# Computed distance to the site's neighbours and substitution energy for point defects in crystals that contain selenium

Listed here are 8 point defects in crystals that contain selenium with their distance to the site's neighbours and substitution energy, calculated with LDA in SIESTA.

\begin{tabular}{lrrrr}
\hline
crystal & crystal structure & defect & mean distance to neighbours (Å) & substitution energy (eV) \\
\hline
Mg3SeS2 & P3m1 & As-doped, cell of 24 atoms & 2.587 & 3.65 \\
W3MoTe4Se4 & Pmm2 & Bi-doped, cell of 24 atoms & 2.865 & 1.57 \\
W2TeSe2S & P3m1 & Br-doped, cell of 24 atoms & 2.632 & 0.82 \\
Cd2SeS & P3m1 & In-doped, −2.4\% biaxial strain in the (0001) plane, cell of 36 atoms & 2.618 & 0.59 \\
Mg4TeSe3 & P-43m & Cl-doped, cell of 32 atoms & 2.629 & 0.55 \\
ZnCd3Se4 & P-43m & Al-doped, cell of 32 atoms & 2.428 & 0.13 \\
WMoSe2S2 & P-6m2 & Sc-doped, cell of 24 atoms & 2.484 & 0.10 \\
GeSe2 & – & In-doped, sheet, cell of 36 atoms & 2.706 & -0.26 \\
\hline
\end{tabular}

The substitution energy shows no clear trend with the distance to the site's neighbours. As-doped Mg3SeS2 has the highest substitution energy, at 3.65 eV, and In-doped GeSe2 the lowest, at -0.26 eV.

The defects are neutral. Their energies are for atoms exchanged with the pure elements.